**Calculated maximum zone-centre phonon frequency without LO shift and heat capacity at 300 K of crystals of space group I-42d**

Below are the maximum zone-centre phonon frequency without LO shift and heat capacity at 300 K of 15 crystals of space group I-42d. All values were calculated with PBEsol in VASP.

```json
[
  {"crystal": "AlAgS2", "max. phonon at Γ, no LO shift (cm⁻¹)": 435.4, "isobaric heat capacity at 300 K (J/(K·mol of atoms))": 22.0},
  {"crystal": "AlCuTe2", "max. phonon at Γ, no LO shift (cm⁻¹)": 315.4, "isobaric heat capacity at 300 K (J/(K·mol of atoms))": 23.6},
  {"crystal": "GaAlAs2", "max. phonon at Γ, no LO shift (cm⁻¹)": 357.7, "isobaric heat capacity at 300 K (J/(K·mol of atoms))": 22.7},
  {"crystal": "BeSnSb2", "max. phonon at Γ, no LO shift (cm⁻¹)": 494.5, "isobaric heat capacity at 300 K (J/(K·mol of atoms))": 22.4},
  {"crystal": "MgSiAs2", "max. phonon at Γ, no LO shift (cm⁻¹)": 389.2, "isobaric heat capacity at 300 K (J/(K·mol of atoms))": 22.3},
  {"crystal": "CdGeP2", "max. phonon at Γ, no LO shift (cm⁻¹)": 377.0, "isobaric heat capacity at 300 K (J/(K·mol of atoms))": 22.3},
  {"crystal": "GaAlSb2", "max. phonon at Γ, no LO shift (cm⁻¹)": 313.2, "isobaric heat capacity at 300 K (J/(K·mol of atoms))": 23.3},
  {"crystal": "LiGaTe2", "max. phonon at Γ, no LO shift (cm⁻¹)": 320.6, "isobaric heat capacity at 300 K (J/(K·mol of atoms))": 23.4},
  {"crystal": "GaAlN2", "max. phonon at Γ, no LO shift (cm⁻¹)": 711.9, "isobaric heat capacity at 300 K (J/(K·mol of atoms))": 16.6},
  {"crystal": "GaAlP2", "max. phonon at Γ, no LO shift (cm⁻¹)": 439.0, "isobaric heat capacity at 300 K (J/(K·mol of atoms))": 21.3},
  {"crystal": "ZnSiAs2", "max. phonon at Γ, no LO shift (cm⁻¹)": 390.2, "isobaric heat capacity at 300 K (J/(K·mol of atoms))": 22.6},
  {"crystal": "LiTlSe2", "max. phonon at Γ, no LO shift (cm⁻¹)": 359.5, "isobaric heat capacity at 300 K (J/(K·mol of atoms))": 23.3},
  {"crystal": "Ga2BiP", "max. phonon at Γ, no LO shift (cm⁻¹)": 342.4, "isobaric heat capacity at 300 K (J/(K·mol of atoms))": 23.2},
  {"crystal": "CuInS2", "max. phonon at Γ, no LO shift (cm⁻¹)": 318.7, "isobaric heat capacity at 300 K (J/(K·mol of atoms))": 23.0},
  {"crystal": "GaAgSe2", "max. phonon at Γ, no LO shift (cm⁻¹)": 236.7, "isobaric heat capacity at 300 K (J/(K·mol of atoms))": 23.9}
]
```

At the top of the range in heat capacity at 300 K stood GaAgSe2 with 23.9 J/(K·mol of atoms), and at the bottom GaAlN2 with 16.6 J/(K·mol of atoms). On the whole, the heat capacity at 300 K fell as the maximum zone-centre phonon frequency without LO shift rose, though not in every case. LiTlSe2 and CuInS2 went against this. LiTlSe2 had the higher maximum zone-centre phonon frequency without LO shift, 359.5 cm⁻¹ against 318.7 cm⁻¹, but its heat capacity at 300 K, 23.3 J/(K·mol of atoms), was higher than the 23.0 J/(K·mol of atoms) of CuInS2.